# Films that contain fluorine and their electron affinity and band gap

Here you find calculated electron affinity and band gap for 10 films that contain fluorine. The method is HSE06@PBE, and the program is GPAW 26.7.0. Structure relaxation was a separate step. It used another method, PBE.

| crystal | crystal structure | film | electron affinity (eV) | band gap (eV) |
|---|---|---|---|---|
| Cs4RbF5(010) | C2/m | 4.3 Å | 0.768 | 6.247 |
| SrF2(311) | fluorite | 8.8 Å | 1.262 | 7.072 |
| LuF3(11-20) | P-3m1 | 3.9 Å | 1.812 | 9.946 |
| CaMgF4(010) | Cmmm | 3.6 Å | 2.582 | 6.022 |
| MgF2(100) | rutile | 11.7 Å | 2.751 | 8.606 |
| SrAgSeF(100) | P4/nmm | 10.5 Å | 2.900 | 1.561 |
| NaInF4(11-20) | R-3m | 7.8 Å | 3.683 | 6.200 |
| ZnF2(001) | rutile | 7.9 Å | 3.812 | 5.870 |
| CdF2(111) | fluorite | 19.0 Å | 4.983 | 4.987 |
| CsBiF6(11-20) | R-3 | 12.4 Å | 6.387 | 5.007 |

SrAgSeF(100) has the smallest band gap of all entries. LuF3(11-20) has the largest band gap. Crystals with a larger band gap tend to have a smaller electron affinity. Not all crystals follow it. LuF3(11-20) has a larger band gap than Cs4RbF5(010), 9.946 eV versus 6.247 eV. Its electron affinity, however, is larger: 1.812 eV versus 0.768 eV. The band gap of Cs4RbF5(010) is 6.247 eV. That of NaInF4(11-20) is 6.200 eV, almost the same. Still, their electron affinity values differ clearly: 0.768 eV and 3.683 eV.